# Comparison of distance to the site's neighbours and change in volume per atom across point defects in crystals that contain phosphorus

The table lists the distance to the site's neighbours and change in volume per atom of 15 point defects in crystals that contain phosphorus, calculated with r2SCAN in GPAW.

\begin{tabular}{lrrrr}
\hline
crystal & crystal structure & defect & mean distance to neighbours (Å) & change in volume (\%) \\
\hline
Al2InPN2 & P3m1 & 25\% C & 2.08 & 1.225 \\
In3AsP2 & Imm2 & 20\% Si & 2.56 & -0.198 \\
BaCuP & P6\_3/mmc & Ge-doped, cell of 24 atoms & 2.49 & 1.388 \\
InP & rock salt & Bi-doped, cell of 32 atoms & 2.81 & 1.166 \\
GaInP2 & P3m1 & Pb-doped, cell of 32 atoms & 2.66 & 1.120 \\
TaNbP2 & Imm2 & Zr-doped, cell of 36 atoms & 2.59 & 0.846 \\
CaCuP & P6\_3/mmc & 25\% Cd & 2.50 & 7.006 \\
Ga5InAsP5 & P3m1 & 20\% Ti & 2.46 & 1.272 \\
GaP & wurtzite & 25\% Zn & 2.36 & -1.235 \\
In2B2AsP3 & Pm & 12.5\% Cd & 2.47 & -1.124 \\
CdGeP2 & I-42d & 12.5\% In & 2.56 & 0.999 \\
TaNb3P4 & Cm & 16.7\% Ti & 2.52 & -0.422 \\
NbP & I4\_1md & Hf-doped, cell of 36 atoms & 2.59 & 0.745 \\
In3SbAsP & Cm & 25\% S & 2.68 & -1.083 \\
Al2BP3 & P3m1 & 16.7\% Se & 2.48 & 0.779 \\
\hline
\end{tabular}

Of all entries, Bi-doped InP has the largest distance to the site's neighbours, at 2.81 Å. Al2InPN2 with 25% C has the smallest, at 2.08 Å. Sorting by change in volume per atom gives no consistent order in distance to the site's neighbours.